### Poisson's ratio, band gap and bulk modulus for a set of crystals that contain potassium

For 8 crystals that contain potassium, we calculated the Poisson's ratio, band gap and bulk modulus with WC, using SIESTA. The results are collected in the table.

```
crystal,structure,Poisson's ratio,band gap (eV),bulk modulus (GPa)
KTiS2,P-3m1,0.25,0.00,67
K2TaBiO6,Fm-3m,0.20,0.00,131
KNa3O2,Pn-3m,0.33,1.54,42
KLaTi2O6,Fm-3m,0.25,1.72,197
KNbO3,R3m,0.32,1.84,145
KYS2,R-3m,0.23,2.14,47
KH,rock salt,0.20,3.28,15
KNa2Cl3,Immm,0.27,4.98,22
```

If you sort the crystals by Poisson's ratio, the bulk modulus column shows no clear pattern. With WC, calculated band gaps tend to come out smaller than the measured values.